### The defect formation energy and outward shift of the neighbours of point defects in crystals that contain lead

Here we look at 6 point defects in crystals that contain lead. For each one, the table gives the defect formation energy and outward shift of the neighbours, calculated with r2SCAN using VASP.

```
crystal       crystal structure                                             defect  defect formation energy (eV)  mean outward shift of neighbours (Å)
BaTi2PbO6                  Amm2          O vacancy (site 2 of 4), cell of 29 atoms                           5.4                                   0.1
Zn2Pb6Se5S3                  Pm  Pb-on-S antisite (next to 3 Pb), cell of 32 atoms                           3.2                                   0.1
Na2MgPb                P6_3/mmc                       Pb vacancy, cell of 31 atoms                           2.6                                   0.0
Si10Ge12SnPb                 P1        Si vacancy (site 5 of 10), cell of 23 atoms                           2.5                                  -0.3
Pb4Te2SeS                  Pmm2         Pb vacancy (site 3 of 4), cell of 31 atoms                           2.4                                   0.0
SnPb4S5                    Immm          S vacancy (site 3 of 3), cell of 29 atoms                           2.3                                  -0.1
```

As a general tendency, the defect formation energy is higher where the outward shift of the neighbours is larger. The Pb vacancy in Pb4Te2SeS and the Si vacancy in Si10Ge12SnPb go against this. With 0.0 Å, the Pb vacancy in Pb4Te2SeS has the larger outward shift of the neighbours (for the Si vacancy in Si10Ge12SnPb it is -0.3 Å), but the defect formation energy of the Pb vacancy in Pb4Te2SeS, 2.4 eV, is lower than that of the Si vacancy in Si10Ge12SnPb, 2.5 eV. A quick note on the defects: they are neutral, and the energies refer to atoms exchanged with the pure elements.